The table below lists the formation energy, density and lattice parameter a of 13 crystals with the Heusler structure that contain copper, as calculated with SevenNet-l3i5 in SevenNet.

| crystal | formation energy (eV/atom) | density (g/cm³) | a (Å) |
|---|---|---|---|
| MgScCu2 | -0.234 | 5.1 | 6.358 |
| TiAlCu2 | -0.318 | 6.1 | 6.022 |
| AlNiCu2 | -0.218 | 7.4 | 5.771 |
| LaInCu2 | -0.292 | 7.7 | 6.886 |
| NiCu2Sb | 0.131 | 8.9 | 6.112 |
| AlCuPd2 | -0.626 | 9.0 | 6.075 |
| NiCu2Sn | 0.023 | 9.1 | 6.060 |
| CoCu2Sn | 0.189 | 9.1 | 6.061 |
| CoCu2Ru | 0.348 | 9.5 | 5.857 |
| CuPd2Sn | -0.401 | 10.3 | 6.332 |
| NiCu2Bi | 0.298 | 10.6 | 6.273 |
| NiCu2Pb | 0.265 | 10.9 | 6.210 |
| Cu2AuSn | 0.004 | 11.4 | 6.374 |

Of the crystals listed, LaInCu2 has the largest lattice parameter a, 6.886 Å, and AlNiCu2 has the smallest lattice parameter a, 5.771 Å. For the crystals listed here, the density and the lattice parameter a appear to be unrelated. The 3 crystals that contain aluminium have a mean lattice parameter a of 5.956 Å, against 6.252 Å for the rest.